The table lists the ionisation energy, effective hole mass, effective electron mass and band gap of 6 single layers, calculated with PBEsol in VASP.

<table>
<tr><th>crystal</th><th>ionisation energy (eV)</th><th>hole mass (mₑ)</th><th>electron mass (mₑ)</th><th>band gap (eV)</th></tr>
<tr><td>HfSn3Se4S4</td><td>6.2</td><td>0.40</td><td>0.4</td><td>0.34</td></tr>
<tr><td>GeSn2Se4S2</td><td>5.9</td><td>0.39</td><td>0.4</td><td>0.49</td></tr>
<tr><td>SrBiSe2F</td><td>5.2</td><td>0.11</td><td>0.1</td><td>0.73</td></tr>
<tr><td>W3MoO8</td><td>6.5</td><td>0.75</td><td>0.4</td><td>1.28</td></tr>
<tr><td>Pb3SO6</td><td>6.0</td><td>1.21</td><td>0.6</td><td>2.68</td></tr>
<tr><td>AlN</td><td>5.4</td><td>1.47</td><td>0.5</td><td>2.98</td></tr>
</table>

Where the effective hole mass is larger, the band gap is usually larger too. HfSn3Se4S4 runs against this: its effective hole mass is larger than that of SrBiSe2F (0.40 mₑ against 0.11 mₑ), yet its band gap is smaller (0.34 eV against 0.73 eV). Mean band gap: 0.52 eV for the 3 crystals that contain selenium, 2.31 eV for the rest.